## Values of gap between filled and empty levels and defect formation energy across point defects in crystals that contain sulfur

We ran PBEsol calculations in SIESTA on 10 point defects in crystals that contain sulfur and collected their gap between filled and empty levels and defect formation energy in the table below.

```
crystal     crystal structure                                                                     defect  gap between filled and empty levels (eV)  defect formation energy (eV)
ZnHg3Se2S2               Pmm2                                               Zn vacancy, cell of 31 atoms                                      0.00                           2.9
CaS                    I4/mmm  H interstitial, −1.5% biaxial strain in the (001) plane, cell of 33 atoms                                      0.41                           1.8
AgSbS2                   C2/c                                               Sb vacancy, cell of 31 atoms                                      0.00                           1.7
MnS                      R-3m                                           S interstitial, cell of 29 atoms                                      0.38                           1.6
Sn6Te2SeS3               C2/m                                           S interstitial, cell of 25 atoms                                      0.00                           1.6
Pb3TeSeS                 P3m1                                          Cu interstitial, cell of 25 atoms                                      0.00                           1.3
Zn3Hg2S5                  R3m                          Hg-on-Zn antisite (site 3 of 3), cell of 30 atoms                                      0.39                           0.9
Ge2SeS                     Cm                                         S-on-Se antisite, cell of 36 atoms                                      0.28                          −0.2
MgZn2Cd2S5                R3m                          Zn-on-Cd antisite (site 2 of 2), cell of 30 atoms                                      1.72                          −0.4
Cd2HgSeS2                P3m1                                           F interstitial, cell of 25 atoms                                      0.00                          −1.6
```

We see no clear connection between the defect formation energy and the gap between filled and empty levels in these crystals. Averaged over the 3 crystals that contain zinc, the gap between filled and empty levels is 0.70 eV, compared with 0.15 eV for the remaining ones. Keep in mind that the defects are neutral and that their energies assume atoms are exchanged with the pure elements.